We calculated the maximum shift of a host atom and defect formation energy of 8 boron interstitials in crystals that contain nickel with PET-OMat-S, using UPET 0.3.1. The values are collected below.

| crystal | crystal structure | defect | max. shift of a host atom (Å) | defect formation energy (eV) |
|---|---|---|---|---|
| NiH | rock salt | B interstitial, cell of 33 atoms | 1.7 | 0.9 |
| Ti2Ni | antifluorite | B interstitial, cell of 25 atoms | 0.2 | -0.5 |
| NiCu | R-3m | B interstitial, cell of 33 atoms | 0.2 | 0.5 |
| CaMgNi4 | F-43m | B interstitial, cell of 25 atoms | 0.5 | 0.8 |
| ThNi2 | cubic Laves | B interstitial, cell of 25 atoms | 0.4 | 0.6 |
| NiCu9Pt2 | Cmmm | B interstitial, cell of 25 atoms | 0.2 | 0.4 |
| TiNi | P2_1/m | B interstitial, −1.5% biaxial strain in the (010) plane, cell of 25 atoms | 0.3 | -0.1 |
| AlTlNi6N2 | P4/mmm | B interstitial, cell of 41 atoms | 1.3 | 1.1 |

Of all entries, the B interstitial in AlTlNi6N2 reaches the highest defect formation energy with 1.1 eV, while the B interstitial in Ti2Ni stays at -0.5 eV, the lowest value listed. There is a general tendency for the defect formation energy to be higher in crystals where the maximum shift of a host atom is larger. The B interstitial in TiNi and the B interstitial in NiCu break the pattern. The B interstitial in TiNi has the larger maximum shift of a host atom, 0.3 Å to 0.2 Å, but its defect formation energy is lower, -0.1 eV to 0.5 eV.

The pure elements serve as the reservoir for added or removed atoms, and all defects are neutral.